For 6 crystals of space group P3m1, the table gives minimum direct gap and effective electron mass. The values come from PBE+rVV10L calculations run in VASP 6.6.1.

| crystal | minimum direct gap (eV) | electron mass (mₑ) |
|---|---|---|
| YScInN3 | 2.02 | 0.48 |
| Mo2TeSeS2 | 1.20 | 0.66 |
| YAlInN3 | 1.90 | 0.43 |
| YGaInN3 | 1.23 | 0.14 |
| Ga3InSe4 | 0.58 | 0.10 |
| WMoTe2Se2 | 1.14 | 0.51 |

Effective electron mass ranges from 0.10 mₑ for Ga3InSe4 up to 0.66 mₑ for Mo2TeSeS2. No clear trend links minimum direct gap to effective electron mass in this set.